The calculations used PBE as implemented in the unnamed plane-wave code. They were carried out for 9 crystals that contain strontium. The table gives the resulting density and volume per atom. Unlike the other columns, the mean atomic mass is fixed by the formula.

| crystal | density (g/cm³) | mean atomic mass (u) | volume per atom (Å³) |
|---|---|---|---|
| BaSr2O2 (Fmmm) | 2.779 | 68.9 | 41.18 |
| Sr2MgTe3 (I4/mmm) | 4.667 | 97.1 | 34.53 |
| Sr3Pt (Cu3Au type) | 5.591 | 114.5 | 34.00 |
| Sr2TiC2 (P6/mmm) | 2.530 | 49.4 | 32.44 |
| SrCl2 (Imm2) | 3.016 | 52.8 | 29.09 |
| SrAl3 (P4mm) | 3.126 | 42.1 | 22.38 |
| SrO (P6_3/mmc) | 4.164 | 51.8 | 20.66 |
| SrO (R3m) | 4.925 | 51.8 | 17.47 |
| SrZr2SnO6 (Cmmm) | 5.679 | 48.5 | 14.17 |

The largest volume per atom in the table belongs to BaSr2O2, with 41.18 Å³. The smallest belongs to SrZr2SnO6, with 14.17 Å³. In most pairs of crystals, the one with the higher mean atomic mass also has the larger volume per atom. An exception appears with Sr3Pt and BaSr2O2. With 114.5 u, Sr3Pt has the higher mean atomic mass, while BaSr2O2 has 68.9 u. The volume per atom of Sr3Pt, 34.00 Å³, is smaller than the 41.18 Å³ of BaSr2O2. The mean atomic mass is almost equal for Sr2TiC2 and SrZr2SnO6, at 49.4 u and 48.5 u. The volume per atom is not. It is 32.44 Å³ for Sr2TiC2 and 14.17 Å³ for SrZr2SnO6.